# Point defects in crystals that contain oxygen: computed maximum gap near the Fermi level and maximum shift of a host atom

The maximum gap near the Fermi level and maximum shift of a host atom given below were computed for 9 point defects in crystals that contain oxygen at the PBEsol level, with the unnamed code used for all runs.

| crystal | crystal structure | defect | max. gap near the Fermi level (eV) | max. shift of a host atom (Å) |
|---|---|---|---|---|
| LaLuY2O6 | P3m1 | La-on-Y antisite (4-fold site), cell of 30 atoms | 3.7 | 0.084 |
| LiLa2FeO6 | R-3 | O interstitial, cell of 41 atoms | 0.5 | 0.517 |
| AlGaO3 | R-3 | O vacancy, cell of 39 atoms | 3.1 | 0.494 |
| ZrHfO4 | I-4m2 | O interstitial, cell of 31 atoms | 4.2 | 0.718 |
| In2O3 | Pbca | O interstitial, cell of 41 atoms | 0.5 | 0.673 |
| Si3SnO8 | Immm | O vacancy (site 2 of 3), cell of 47 atoms | 2.4 | 0.302 |
| NbAlO4 | Pnc2 | O interstitial, cell of 49 atoms | 3.1 | 0.405 |
| BaY2O4 | spinel | Ba vacancy, cell of 27 atoms | 3.5 | 0.099 |
| GeSnO4 | P2/c | O vacancy (next to 1 Ge and 2 Sn), cell of 23 atoms | 1.3 | 0.235 |

Within this table, maximum shift of a host atom cannot be predicted from maximum gap near the Fermi level in any evident way.